These are my WC results from GPAW for 13 crystals of space group R-3c, listing the minimum direct gap and lattice parameter a of each.

\begin{tabular}{lrr}
\hline
crystal & minimum direct gap (eV) & a (Å) \\
\hline
In2O3 & 1.18 & 5.51 \\
YGaO3 & 3.79 & 5.46 \\
LuGaO3 & 3.47 & 5.44 \\
ScGaO3 & 3.77 & 5.31 \\
Ga2O3 & 2.67 & 5.05 \\
CaCO3 & 5.16 & 5.00 \\
TeO3 & 1.45 & 4.95 \\
InBO3 & 3.31 & 4.85 \\
ScBO3 & 4.25 & 4.76 \\
ZnCO3 & 4.63 & 4.65 \\
MgCO3 & 5.66 & 4.65 \\
GaBO3 & 3.90 & 4.61 \\
AlBO3 & 5.95 & 4.48 \\
\hline
\end{tabular}

Crystals with a larger lattice parameter a mostly have a smaller minimum direct gap, though not in every case. It doesn't hold for every pair. For YGaO3 I get a lattice parameter a of 5.46 Å and a minimum direct gap of 3.79 eV, for TeO3 a lattice parameter a of 4.95 Å and a minimum direct gap of 1.45 eV, so YGaO3 has the larger lattice parameter a but its minimum direct gap is larger. Of all the entries, In2O3 comes out with the largest lattice parameter a (5.51 Å), while the smallest lattice parameter a belongs to AlBO3 (4.48 Å). The mean lattice parameter a is 4.67 Å among the 4 crystals that contain boron, against 5.11 Å among those that don't. Replacing one element by the next one down its group (AlBO3 4.48 Å, GaBO3 4.61 Å, InBO3 4.85 Å) raises the lattice parameter a every time.